Crystals that contain titanium with their calculated transverse speed of sound, elastic constant C11 and density

Listed are 10 crystals that contain titanium and their transverse speed of sound, elastic constant C11 and density. The calculations used GFN1-xTB and were carried out in tblite.

```
crystal              transverse speed of sound (km/s)  C11 (GPa)  density (g/cm³)
Ti4C3N (Pm-3m)                                  5.133     450.52            5.187
HfTi3CN3 (P4mm)                                 3.873     419.30            8.047
Ti3CN2 (P-3m1)                                  4.572     402.21            5.390
Ti4CN3 (Pm-3m)                                  4.630     400.77            5.436
TiSi4C5 (I-4m2)                                 5.349     373.02            3.237
HfTiV2C2N2 (P4/mmm)                             3.739     368.78            8.387
TiIr7 (Fm-3m)                                   2.627     331.72           19.338
Ti4MoN3 (P6_3/mmc)                              3.426     274.51            5.926
HfTi3S8 (P-4m2)                                 2.517     135.82            4.489
TiS2 (Fd-3m)                                    2.373      47.14            3.299
```

The elastic constant C11 ranges from 47.14 GPa for TiS2 to 450.52 GPa for Ti4C3N. Where the transverse speed of sound is higher, the elastic constant C11 is mostly higher too. Compare TiSi4C5 with HfTi3CN3. With 5.349 km/s against 3.873 km/s, TiSi4C5 has the higher transverse speed of sound. Its elastic constant C11, however, is lower, at 373.02 GPa against 419.30 GPa. Of the crystals listed, 6 contain carbon. Their mean elastic constant C11 is 402.43 GPa, while the remaining crystals average 197.30 GPa.